The table lists the mean nearest-neighbour distance and work function of 6 films that contain sulfur, calculated with optB88-vdW in CP2K.

```
crystal       crystal structure                     film  mean nearest-neighbour distance (Å)  work function (eV)
LaSc2S3(110)                  –  11 Å, La at the surface                                2.588               2.864
ScS(110)                      –  11 Å, Sc at the surface                                2.534               3.203
LuSc2S3(110)                  –  11 Å, Lu at the surface                                2.574               3.273
Sc2InS3(110)                  –  11 Å, In at the surface                                2.587               3.637
NbS(11-20)              WC type                    8.2 Å                                2.513               4.339
SnS2(110)                  Pa-3                    6.8 Å                                2.432               5.327
```

Sorting by mean nearest-neighbour distance roughly reverses the order by work function: a larger mean nearest-neighbour distance mostly goes with a smaller work function. The tendency does not hold for Sc2InS3(110) and ScS(110). With a mean nearest-neighbour distance of 2.587 Å against 2.534 Å, Sc2InS3(110) still has a work function of 3.637 eV, which is larger than the 3.203 eV of ScS(110). Of all entries, SnS2(110) reaches the largest work function with 5.327 eV, while LaSc2S3(110) stays at 2.864 eV, the smallest value listed.